The table that follows reports the maximum shift of a host atom and maximum gap near the Fermi level of 11 point defects in crystals that contain silicon, each calculated with r2SCAN in the unnamed plane-wave code.

| crystal | crystal structure | defect | max. shift of a host atom (Å) | max. gap near the Fermi level (eV) |
|---|---|---|---|---|
| MgSiO3 | R-3 | Si-on-Mg antisite, cell of 40 atoms | 0.24 | 3.76 |
| ZnSiO3 | R-3 | Si-on-Zn antisite, cell of 40 atoms | 0.25 | 3.10 |
| Si3Ge3N8 | Cc | Si-on-Ge antisite (site 1 of 3), cell of 28 atoms | 0.09 | 3.97 |
| Ge2SiN4 | Cc | Si-on-Ge antisite (site 2 of 2), cell of 28 atoms | 0.09 | 3.18 |
| Si7Ge8Sn | F-43m | Ge-on-Si antisite (site 1 of 2), cell of 32 atoms | 0.04 | 0.59 |
| Zn2SiO4 | I-42d | Si vacancy, cell of 27 atoms | 0.35 | 1.66 |
| Ag2HgSiTe2Se2 | C2 | Ag interstitial, cell of 33 atoms | 0.69 | 0.26 |
| Hf2SiSnO8 | I-4m2 | Hf-on-Sn antisite, cell of 48 atoms | 0.05 | 4.34 |
| In2CdSiAs4 | I-42m | In-on-Si antisite, cell of 32 atoms | 0.23 | 0.58 |
| SnSiO4 | Cmmm | O vacancy (4-fold site), cell of 23 atoms | 0.81 | 2.81 |
| SiGe | Cm | Ge-on-Si antisite (site 6 of 6), cell of 48 atoms | 0.04 | 0.76 |

The data give no clear sign that the maximum shift of a host atom depends on the maximum gap near the Fermi level in this set.